Using MACE at the MACE-MPA-0+D3(BJ) level, we calculated the formation energy and density of 16 crystals that contain oxygen. The values are listed below. Note the mean atomic mass column: it comes straight from the formula rather than from the calculations.

```
crystal	structure	formation energy (eV/atom)	mean atomic mass (u)	density (g/cm³)
KLiTa2O6	R3	-2.8413	50.4	6.7
Sr2CaHf2O7	I4mm	-3.4942	57.0	6.6
LaZrNO2	I2_12_12_1	-2.9478	55.2	6.5
HfSnO4	P2_12_12	-2.8199	60.2	8.2
SrHfO3	Cmcm	-3.6486	62.8	7.6
Ti2O3	Pnma	-3.0461	28.7	5.4
La2LuAlO6	C2/m	-3.6568	57.6	7.6
Sr2ZrHfO6	Pmna	-3.5678	54.1	6.4
Ba2SrCaSn4O12	I4/mmm	-2.4369	53.5	6.4
LiLaO2	P4/mmm	-2.9526	44.5	5.8
BaCu2O2	I4_1/amd	-1.4125	59.3	6.0
Y2ScAg3O6	C2/m	-2.4088	53.5	5.7
Zr2HfTiO8	C222	-3.4862	44.7	5.4
BaTi2PbO6	P4/mmm	-2.9082	53.6	7.1
Mg2P2O7	C2/m	-2.7809	20.2	3.1
NaSbO3	R3c	-1.8196	38.5	5.5
```

If the crystals are compared in pairs, the one with the higher density usually also has the higher mean atomic mass. The trend does not hold everywhere. Compare KLiTa2O6 and BaCu2O2, with a density of 6.7 g/cm³ and 6.0 g/cm³ respectively. Although KLiTa2O6 has the higher density, its mean atomic mass of 50.4 u is lower than the 59.3 u found for BaCu2O2. BaCu2O2 is less dense than KLiTa2O6 even though its atoms are heavier. The reason is its larger volume per atom, 16.29 Å³ against 12.41 Å³, since density is simply mean atomic mass divided by volume per atom. Whether all of these crystals can be made is not something this type of calculation can answer, and some exist only on paper.